The table lists the minimum direct gaps of 11 crystals that contain zirconium, as calculated with r2SCAN+rVV10 in VASP. The crystal structures had been relaxed beforehand with LDA. Unlike the other columns, the mean atomic mass follows from the formula alone.

| crystal | structure | mean atomic mass (u) | minimum direct gap (eV) |
|---|---|---|---|
| La2Zr3Ag2O10 | I4/mmm | 54.5 | 2.3 |
| Ba2ZrTiO6 | P4/mmm | 51.0 | 2.4 |
| Ba4Zr3PbO12 | Im-3m | 61.1 | 3.1 |
| ZrTiO4 | P2_1 | 33.8 | 3.1 |
| ZrHf2TiO8 | Pmm2 | 52.0 | 3.3 |
| ZrHf2TiO8 | Amm2 | 52.0 | 3.3 |
| ZrHf2GeO8 | Amm2 | 54.1 | 3.3 |
| Ba4Zr3HfO12 | Im-3m | 59.7 | 3.9 |
| ZrHf2SiO8 | Amm2 | 50.4 | 4.1 |
| BaSrZr2O6 | P4/mmm | 50.3 | 4.1 |
| Ba4Zr3SnO12 | Im-3m | 56.7 | 4.4 |

Ba4Zr3SnO12 shows the largest minimum direct gap of the table and La2Zr3Ag2O10 the smallest. Within this set, the mean atomic mass and the minimum direct gap vary without a clear connection. A similar mean atomic mass, 51.0 u for Ba2ZrTiO6 and 52.0 u for ZrHf2TiO8 (Amm2), is accompanied by a clearly different minimum direct gap: 2.4 eV and 3.3 eV respectively.